For 11 crystals that contain tin, we calculate the band gaps with PBEsol, running the calculations in CP2K, and collect the results in the table below. A prior relaxation with r2SCAN fixes the crystal structures used here. The formula alone fixes the mean atomic mass, so this column is not a computed result.

```
crystal    structure  mean atomic mass (u)  band gap (eV)
In2AuSn2        C222                   133            0.0
Pd3Sn7         Im-3m                   115            0.0
Ag3Sn           Pmmn                   111            0.0
Rb2SnBr6       Fm-3m                    85            1.1
HfSnPb2O6      Fm-3m                    81            2.5
MgNi2Sn      Heusler                    65            0.0
HfSn3O8           P2                    55            2.2
NaLaSn2O6     P4/mmm                    50            1.4
KLaZrSnO6      P-42c                    48            3.0
SiSn3O8         Immm                    43            1.4
Si3Sn3N8         P-6                    39            1.7
```

Crystals with a higher mean atomic mass mostly have a smaller band gap. Compare HfSnPb2O6 with SiSn3O8. The mean atomic mass is higher for HfSnPb2O6, 81 u against 43 u, and still the band gap of HfSnPb2O6 is larger: 2.5 eV against 1.4 eV. Split the table in two: 5 crystals contain oxygen and average a band gap of 2.1 eV, and the remaining ones average 0.5 eV.